### Density of states near the Fermi level and work function of films with (010) faces: calculated values

Using SIESTA 5.4.2 at the PBE level, the density of states near the Fermi level and work function were worked out for 19 films with (010) faces, as the table shows. All crystal structures had been relaxed beforehand using PBEsol.

```
crystal         crystal structure                     film  DOS within 0.2 eV of the Fermi level (states/eV per atom)  work function (eV)
Zr4CN3(010)                  C2/m                    8.1 Å                                                       0.37               2.487
TiW(010)                     Cmmm                    9.0 Å                                                       1.41               4.177
NbW4(010)                    Fmmm                    9.0 Å                                                       0.70               4.312
CuSe2(010)                   Pnnm                   12.2 Å                                                       0.53               4.958
CoNiCu(010)                  Imm2                    5.3 Å                                                       1.25               4.474
ZrPtGe2(010)               Pmn2_1                   18.6 Å                                                       0.43               3.471
ZrTi3N4(010)                 C2/m                    7.6 Å                                                       0.49               2.593
PdSe2(010)                   Pa-3                    9.5 Å                                                       0.41               4.808
MnFeCo2(010)                    –   8 Å, Mn at the surface                                                       0.90               4.585
HfTa2V2C5(010)               Immm                    6.6 Å                                                       0.32               3.333
TiNbGe2(010)                 Cmmm                    9.4 Å                                                       0.67               3.498
MgScGe2(010)                 Amm2                    6.1 Å                                                       0.74               3.631
TaCrO4(010)                  Cmmm                   13.1 Å                                                       0.12               5.098
FeCoB(010)                   Ima2                    5.0 Å                                                       0.86               3.369
ZrTi2Si3(010)                   –  12 Å, Zr at the surface                                                       0.65               2.796
Ta2AsP(010)                  Imm2                    5.1 Å                                                       0.89               4.239
Ca2GaAg(010)                 Amm2                    4.1 Å                                                       0.75               1.635
NaMnH4(010)                  Cmmm                   10.2 Å                                                       0.21               4.265
CoB4(010)                    Pnnm                    5.3 Å                                                       0.32               5.567
```

The work functions did not follow the densities of states near the Fermi level in any evident way. The mean work function was 2.837 eV for the 4 crystals that contain zirconium and 4.130 eV for the remainder.